The table below lists the volume per atom and density of 9 crystals of two elements, calculated with MS2 in GPAW 26.7.0. The mean atomic mass column needs no calculation, since it is fixed by the formula of each crystal.

```
crystal  structure  volume per atom (Å³)  mean atomic mass (u)  density (g/cm³)
SiC       wurtzite                 10.39                 20.05            3.204
AlN       wurtzite                 10.45                 20.49            3.256
GaP       wurtzite                 20.71                 50.35            4.037
ZnS       wurtzite                 19.65                 48.72            4.117
TiSe2    CdI2 type                 22.51                 68.60            5.061
SnSe2    CdI2 type                 28.03                 92.22            5.463
GaN       wurtzite                 11.82                 41.87            5.881
SnO2        rutile                 12.08                 50.24            6.906
MoTe2     P6_3/mmc                 25.44                117.05            7.640
```

The largest volume per atom in the table, 28.03 Å³, is found for SnSe2. At the other end, SiC has the smallest volume per atom, 10.39 Å³. On the whole, the higher the mean atomic mass, the larger the volume per atom. The rule does not hold for every pair. Although SnO2 has the higher mean atomic mass (50.24 u, compared with 48.72 u for ZnS), its volume per atom of 12.08 Å³ is smaller than the 19.65 Å³ of ZnS. With almost equal mean atomic mass, 50.35 u for GaP and 50.24 u for SnO2, the two crystals still differ clearly in volume per atom: 20.71 Å³ and 12.08 Å³.